## Crystals of space group Pmmn: density of states near the Fermi level and formation energy

For 7 crystals of space group Pmmn, the density of states near the Fermi level and formation energy shown below come from calculations with PBEsol, run in GPAW. Mean atomic mass comes straight from the formula rather than from the calculations.

```
crystal  mean atomic mass (u)  DOS within 0.2 eV of the Fermi level (states/eV per atom)  formation energy (eV/atom)
TiV                        49                                                      1.373                      0.1522
TiNb                       70                                                      1.126                      0.1050
TiTa                      114                                                      1.087                      0.1143
Cu2SnBi                   114                                                      0.388                      0.1590
InAu2Sb                   158                                                      0.322                     -0.1647
Ag3Sb                     111                                                      0.230                      0.0208
RuB2                       41                                                      0.211                     -0.3095
```

Looking at formation energy alone, Cu2SnBi leads with 0.1590 eV/atom, and RuB2 trails with -0.3095 eV/atom. By and large, the higher the formation energy, the higher the density of states near the Fermi level.

The tendency has exceptions, among them Cu2SnBi and TiNb. Although the formation energy of Cu2SnBi is higher, at 0.1590 eV/atom against 0.1050 eV/atom, its density of states near the Fermi level is lower: 0.388 states/eV per atom against 1.126 states/eV per atom. Consider TiV 0.1522 eV/atom, TiNb 0.1050 eV/atom, TiTa 0.1143 eV/atom. One element moves down its group at each step, but the formation energy goes up at some steps and down at others. For formation energy, the 3 crystals that contain titanium average 0.1238 eV/atom, against -0.0736 eV/atom for the others.